In the following table, 10 crystals of two elements are compared by their density, volume per atom and bulk modulus, as calculated with AFQMC in the unnamed plane-wave code. As a quantity determined by the formula, the mean atomic mass is not among the calculated results.

| crystal | density (g/cm³) | volume per atom (Å³) | mean atomic mass (u) | bulk modulus (GPa) |
|---|---|---|---|---|
| SnC (zinc blende) | 6.830 | 15.89 | 65.4 | 143.5 |
| PbTe (zinc blende) | 5.896 | 47.14 | 167.4 | 25.1 |
| GaSb (zinc blende) | 5.656 | 28.11 | 95.7 | 71.2 |
| MgTe (zinc blende) | 3.780 | 33.37 | 76.0 | 39.5 |
| MgSe (zinc blende) | 3.292 | 26.05 | 51.6 | 52.6 |
| MgO (zinc blende) | 2.800 | 11.95 | 20.2 | 131.8 |
| Mg2C (antifluorite) | 2.510 | 13.37 | 20.2 | 95.0 |
| Be2C (antifluorite) | 2.460 | 6.76 | 10.0 | 209.1 |
| MgS (zinc blende) | 2.076 | 22.54 | 28.2 | 61.3 |
| Li2O (antifluorite) | 2.057 | 8.04 | 10.0 | 85.2 |

In most cases, a crystal with a higher density than another also has the higher mean atomic mass of the two. The tendency does not hold for SnC and GaSb: SnC has the higher density of the two, 6.830 g/cm³ against 5.656 g/cm³, but its mean atomic mass, 65.4 u, is lower than that of GaSb, 95.7 u. Because density is mean atomic mass divided by volume per atom, heavier atoms can be outweighed by a larger volume. This is the case for GaSb, whose atoms take up 28.11 Å³ each against 15.89 Å³ in SnC, making it the less dense crystal. At 6.830 g/cm³, SnC has the highest density in the table, and Li2O, at 2.057 g/cm³, has the lowest. In the series MgO 2.800 g/cm³, MgS 2.076 g/cm³, MgSe 3.292 g/cm³, MgTe 3.780 g/cm³, where one element is replaced by the next one down in the same group, the density does not change in a single direction. Averaged over the 7 crystals that have the zinc-blende structure, the density is 4.333 g/cm³. The remaining crystals give a mean of 2.342 g/cm³.